### Calculated mean nearest-neighbour distance and density of crystals of space group P6_3/mmc

The table below summarises the mean nearest-neighbour distance and density of 10 crystals of space group P6_3/mmc. All values were obtained from PBEsol calculations performed in VASP.

```
crystal	mean nearest-neighbour distance (Å)	density (g/cm³)
Rh3W	2.67	14.746
InCu3	2.59	9.283
ZnTe	2.59	5.696
NbMn2	2.48	8.846
Nb2GaCo3	2.47	9.357
NiIrSi	2.39	12.884
Ni2Si	2.31	7.577
Nb4InC3	2.29	8.213
V2PC	2.14	5.572
KGaO2	2.12	4.239
```

In broad terms, the mean nearest-neighbour distance tends to be larger where the density is higher. Comparing NiIrSi with ZnTe illustrates a departure from the trend. With a density of 12.884 g/cm³ against 5.696 g/cm³, NiIrSi might be expected to follow the pattern, yet its mean nearest-neighbour distance of 2.39 Å is smaller than the 2.59 Å found for ZnTe. Rh3W shows the highest density of the set (14.746 g/cm³). At the other end lies KGaO2, with 4.239 g/cm³.